Table of minimum direct gaps for crystals that contain silicon

Calculated values of minimum direct gaps for 16 crystals that contain silicon follow. Method: GFN1-xTB. Program: tblite. The crystal structures were relaxed beforehand with PBE. Mean atomic masses follow from the formulas, not from the calculations.

```
crystal,minimum direct gap (eV),mean atomic mass (u)
Si5SnC6 (P3m1),2.730,28
Si9Ge5 (R3m),0.854,44
Si6SnC7 (I-4m2),2.007,27
Si5GeN8 (I-4),4.875,23
Si7Ge3 (R3m),1.019,41
Si3N4 (P31c),5.183,20
Si6GeC7 (I-4m2),2.124,23
Si7SnC8 (P3m1),2.482,26
HfSi7C8 (P3m1),1.576,29
Si6GeC7 (R3m),2.976,23
ZrSi4C5 (R3m),1.241,26
Si13Ge3 (Pm),0.382,36
Si13Ge (R3m),1.071,31
Si6PbC7 (R3m),2.418,33
Y3Si6N11 (P4bm),0.544,29
Si3N4 (I-43d),5.104,20
```

Where the minimum direct gap is larger, the mean atomic mass is mostly lower. The tendency fails for Si6PbC7 compared with ZrSi4C5: minimum direct gap 2.418 eV against 1.241 eV, yet mean atomic mass 33 u against 26 u, so its mean atomic mass is higher despite its larger minimum direct gap. The minimum direct gap is largest for Si3N4 (P31c) and smallest for Si13Ge3, at 5.183 eV and 0.382 eV.